Data for films that contain silicon: calculated surface energy relative to the bulk and H2 and minimum direct gap

Listed here are 11 films that contain silicon with their surface energy relative to the bulk and H2 and minimum direct gap. These are calculated values, obtained with r2SCAN in the unnamed plane-wave code, not measurements.

```json
[
  {"crystal": "SiGe3Sn2(11-20)", "crystal structure": "P3m1", "film": "4.2 Å, H-capped", "surface energy against bulk and H2 (J/m²)": 0.29, "minimum direct gap (eV)": 2.21},
  {"crystal": "SiGe2Sn(100)", "crystal structure": "Pmn2_1", "film": "4.1 Å, H-capped", "surface energy against bulk and H2 (J/m²)": 0.29, "minimum direct gap (eV)": 2.21},
  {"crystal": "Si2Sn(101)", "crystal structure": "I4_1/amd", "film": "12.0 Å, H-capped", "surface energy against bulk and H2 (J/m²)": 0.19, "minimum direct gap (eV)": 0.83},
  {"crystal": "SiC(10-10)", "crystal structure": "P6_3mc", "film": "5.4 Å, H-capped", "surface energy against bulk and H2 (J/m²)": -0.01, "minimum direct gap (eV)": 3.57},
  {"crystal": "Si3Ge(11-20)", "crystal structure": "P3m1", "film": "15.6 Å, H-capped", "surface energy against bulk and H2 (J/m²)": 0.19, "minimum direct gap (eV)": 1.42},
  {"crystal": "Si3Sn(11-20)", "crystal structure": "R3m", "film": "10.2 Å, H-capped", "surface energy against bulk and H2 (J/m²)": 0.09, "minimum direct gap (eV)": 1.21},
  {"crystal": "SiGe(110)", "crystal structure": "zinc blende", "film": "15.7 Å, H-capped", "surface energy against bulk and H2 (J/m²)": 0.23, "minimum direct gap (eV)": 1.10},
  {"crystal": "SiSn(010)", "crystal structure": "Cm", "film": "8.4 Å, H-capped", "surface energy against bulk and H2 (J/m²)": 0.21, "minimum direct gap (eV)": 1.20},
  {"crystal": "Si2Ge3Sn(11-20)", "crystal structure": "P3m1", "film": "4.0 Å, H-capped", "surface energy against bulk and H2 (J/m²)": 0.22, "minimum direct gap (eV)": 2.30},
  {"crystal": "Si5C(100)", "crystal structure": "I-4m2", "film": "7.1 Å, H-capped", "surface energy against bulk and H2 (J/m²)": -0.36, "minimum direct gap (eV)": 0.37},
  {"crystal": "Si2GeSn(11-20)", "crystal structure": "P3m1", "film": "4.1 Å, H-capped", "surface energy against bulk and H2 (J/m²)": 0.21, "minimum direct gap (eV)": 3.38}
]
```

For these crystals the surface energy relative to the bulk and H2 and the minimum direct gap appear unrelated, at least in any way that is clear from the table. The 6 crystals that contain germanium have a mean surface energy relative to the bulk and H2 of 0.24 J/m². For the others the mean is 0.02 J/m².